For 11 crystals of space group I-42m, the density and mean nearest-neighbour distance given below were calculated with r2SCAN, using VASP 6.6.1. The mean atomic mass is not a result of the calculations. It follows from the chemical formula.

```json
[
  {"crystal": "In2HgTe4", "mean atomic mass (u)": 134.4, "density (g/cm³)": 6.19, "mean nearest-neighbour distance (Å)": 2.829},
  {"crystal": "CdAg2SnTe4", "mean atomic mass (u)": 119.7, "density (g/cm³)": 5.86, "mean nearest-neighbour distance (Å)": 2.791},
  {"crystal": "AlGaIn2Te4", "mean atomic mass (u)": 104.6, "density (g/cm³)": 5.58, "mean nearest-neighbour distance (Å)": 2.830},
  {"crystal": "CdAg2SnSe4", "mean atomic mass (u)": 95.3, "density (g/cm³)": 5.65, "mean nearest-neighbour distance (Å)": 2.598},
  {"crystal": "HfZnCu2Se4", "mean atomic mass (u)": 85.9, "density (g/cm³)": 6.22, "mean nearest-neighbour distance (Å)": 2.443},
  {"crystal": "CdAg2SnS4", "mean atomic mass (u)": 71.9, "density (g/cm³)": 4.86, "mean nearest-neighbour distance (Å)": 2.471},
  {"crystal": "GaCd2AgO4", "mean atomic mass (u)": 58.3, "density (g/cm³)": 6.47, "mean nearest-neighbour distance (Å)": 2.007},
  {"crystal": "LaSn2O6", "mean atomic mass (u)": 52.5, "density (g/cm³)": 6.06, "mean nearest-neighbour distance (Å)": 2.088},
  {"crystal": "Si7Pb", "mean atomic mass (u)": 50.5, "density (g/cm³)": 3.81, "mean nearest-neighbour distance (Å)": 2.389},
  {"crystal": "Cu3AsS4", "mean atomic mass (u)": 49.2, "density (g/cm³)": 4.52, "mean nearest-neighbour distance (Å)": 2.265},
  {"crystal": "Al4AsPN2", "mean atomic mass (u)": 30.2, "density (g/cm³)": 3.31, "mean nearest-neighbour distance (Å)": 2.075}
]
```

Of the crystals listed, AlGaIn2Te4 has the largest mean nearest-neighbour distance (2.830 Å) and GaCd2AgO4 the smallest (2.007 Å). The table shows a tendency for the mean atomic mass to rise with the mean nearest-neighbour distance. Cu3AsS4 departs from this tendency: its mean nearest-neighbour distance is larger than that of GaCd2AgO4 (2.265 Å against 2.007 Å), yet its mean atomic mass is lower (49.2 u against 58.3 u). The mean nearest-neighbour distance increases at every step of the series CdAg2SnS4 2.471 Å, CdAg2SnSe4 2.598 Å, CdAg2SnTe4 2.791 Å, where a single element moves down its group.